Crystals that contain aluminium: elastic constant C33, maximum zone-centre phonon frequency without LO shift and elastic constant C12

For 12 crystals that contain aluminium we computed the elastic constant C33, maximum zone-centre phonon frequency without LO shift and elastic constant C12 at the PET-OMat-S level in UPET. The results are given in the following table.

| crystal | C33 (GPa) | max. phonon at Γ, no LO shift (cm⁻¹) | C12 (GPa) |
|---|---|---|---|
| AlSbPN (P3m1) | 97 | 568 | 89.49 |
| ScHfAl (P4/nmm) | 138 | 264 | 82.15 |
| Al4CuIr (P4/mmm) | 240 | 401 | 33.68 |
| Al2GaAs3 (P-3m1) | 96 | 239 | 46.94 |
| Al4Ni3Cu2Ir (P3m1) | 272 | 380 | 122.98 |
| TiAlCoPt (P4mm) | 180 | 348 | 125.17 |
| AlInAs2 (R3m) | 111 | 335 | 35.42 |
| MgAl2GeC (P3m1) | 109 | 495 | 88.85 |
| Al3NiCuRu (P4mm) | 205 | 383 | 117.50 |
| Ta2AlCu (P4/mmm) | 209 | 317 | 91.10 |
| AlCuBrN (R3m) | 52 | 765 | 51.12 |
| Al5Cu3Pt2 (P4/mmm) | 211 | 363 | 131.84 |

Comparing the maximum zone-centre phonon frequency without LO shift with the elastic constant C33 across the table shows no clear pattern. Of all the crystals listed, AlCuBrN has the highest maximum zone-centre phonon frequency without LO shift at 765 cm⁻¹, while Al2GaAs3 has the lowest at 239 cm⁻¹.